# Worked example: the volume per atom and Poisson's ratio of crystals of space group P-3m1

We begin with a table of 8 crystals of space group P-3m1. It shows the volume per atom and Poisson's ratio of each crystal, calculated in UPET with PET-MAD-S 1.6.

| crystal | volume per atom (Å³) | Poisson's ratio |
|---|---|---|
| CuAu3Sn4 | 21.848 | 0.3744 |
| CsRe2BiO8 | 22.561 | 0.3548 |
| Ta2SnPbS4 | 21.584 | 0.3299 |
| Sc3CuRu2 | 16.376 | 0.3207 |
| RbLi2Au3 | 23.265 | 0.3057 |
| AlGaRh2 | 13.345 | 0.2950 |
| WMo3N4 | 9.990 | 0.2618 |
| TiAlWC | 13.582 | 0.2085 |

The volume per atom ranges from 9.990 Å³ for WMo3N4 to 23.265 Å³ for RbLi2Au3. The table suggests a connection between volume per atom and Poisson's ratio. Crystals with a larger volume per atom usually show a higher Poisson's ratio as well. The trend does not hold for RbLi2Au3 and CuAu3Sn4. Although the volume per atom of RbLi2Au3 is larger (23.265 Å³ compared with 21.848 Å³), its Poisson's ratio of 0.3057 is lower than the 0.3744 of CuAu3Sn4. Compare AlGaRh2 with TiAlWC. With a volume per atom of 13.345 Å³ and 13.582 Å³ respectively, they are very close in this respect, whereas the Poisson's ratio is 0.2950 for AlGaRh2 and 0.2085 for TiAlWC.